**Computed distance to the site's neighbours, substitution energy and change in volume per atom for chlorine-doped crystals**

Calculations with PET-OMAD-S, performed in UPET, provide the distance to the site's neighbours, substitution energy and change in volume per atom of the 10 chlorine-doped crystals shown below.

| crystal | crystal structure | defect | mean distance to neighbours (Å) | substitution energy (eV) | change in volume (%) |
|---|---|---|---|---|---|
| CdTe | zinc blende | Cl-doped, cell of 32 atoms | 2.850 | −0.3 | −0.3 |
| In2Se3 | P6_1 | Cl-doped, cell of 30 atoms | 2.814 | −0.7 | −1.0 |
| PdTe2 | Pa-3 | Cl-doped, cell of 24 atoms | 2.851 | −0.1 | −1.0 |
| Zn5CdS6 | P3m1 | Cl-doped, cell of 36 atoms | 2.644 | 0.8 | 1.5 |
| ZnCdSeS | P3m1 | Cl-doped, cell of 36 atoms | 2.653 | −0.3 | −0.2 |
| Pb2SeS | P4/mmm | Cl-doped, +0.75% biaxial strain in the (001) plane, cell of 32 atoms | 3.100 | −0.4 | 0.3 |
| Zn2TeSe | P-4m2 | Cl-doped, cell of 32 atoms | 2.656 | 0.3 | 0.8 |
| Zr3TiN4 | P4/mmm | Cl-doped, cell of 32 atoms | 2.459 | 4.0 | 3.3 |
| V5S4 | I4/m | Cl-doped, cell of 27 atoms | 2.422 | 1.6 | 0.2 |
| MoCS | Cmc2_1 | Cl-doped, cell of 36 atoms | 2.134 | 2.3 | 0.7 |

Crystals with a higher substitution energy generally have a smaller distance to the site's neighbours. Against this tendency, the distance to the site's neighbours of Cl-doped PdTe2 is larger than that of Cl-doped In2Se3, 2.851 Å as opposed to 2.814 Å, even though Cl-doped PdTe2 has the higher substitution energy of the two (−0.1 eV as opposed to −0.7 eV).